Minimum direct gaps in crystals of three elements

The table holds calculated minimum direct gaps. It covers 11 crystals of three elements. The calculations used PBEsol in CP2K. The geometries come from an earlier relaxation with r2SCAN. The mean atomic mass is taken directly from the formula.

| crystal | structure | minimum direct gap (eV) | mean atomic mass (u) |
|---|---|---|---|
| W3MoO12 | Pmm2 | 0.2 | 52 |
| W3MoO12 | I4mm | 0.3 | 52 |
| Li2NiO2 | Immm | 1.0 | 21 |
| TiNiGe | half-Heusler | 1.3 | 60 |
| Ti2N2O | Cc | 1.4 | 28 |
| ZrTi2O6 | Immm | 1.5 | 31 |
| Hf3SnO8 | P-4m2 | 2.6 | 65 |
| WPbO4 | I4_1/a | 3.3 | 76 |
| HfTiO4 | Cm | 3.3 | 48 |
| TiSi3O8 | P3m1 | 4.3 | 22 |
| ZrSiO4 | P-6m2 | 4.9 | 31 |

Of all entries, ZrSiO4 has the largest minimum direct gap: 4.9 eV. At the other end is W3MoO12 (Pmm2), with 0.2 eV. In this table the minimum direct gap and the mean atomic mass show no clear relation.